**Fermi velocity and net spin moment per atom of crystals of three elements**

The table below holds 15 crystals of three elements. Its columns give the Fermi velocity and net spin moment per atom. The values come from calculations with PBEsol in CP2K 2026.2. These calculations use structures that were relaxed with PBE.

```
crystal  structure  mean Fermi velocity (×10⁵ m/s)  net moment per atom (μB)
Mn2CoPd     P4/mmm                            3.85                     2.284
MnCuTe2       R-3m                            7.39                     1.010
MgFeO2      P4/mmm                            4.07                     0.760
CrMoN2        R-3m                            3.97                     0.701
Co2PCl       P-4m2                            1.46                     0.470
MnCrTe2        R3m                            3.70                     2.250
VWN2        P4/mmm                            4.39                     0.217
FePbO2      P4/mmm                            3.09                     0.817
Al2CoCu      P-6m2                            3.67                     0.000
MnGeN2        P3m1                            2.66                     0.723
SrFeO2      P4/mmm                            3.24                     0.801
CaFeO2      P4/mmm                            3.61                     0.785
Fe2PCl       P-4m2                            1.88                     1.050
TaCrN2       P-6m2                            1.92                     0.211
Al2CoRh     P4/mmm                            3.87                     0.069
```

The Fermi velocity and the net spin moment per atom show no clear relation in this table.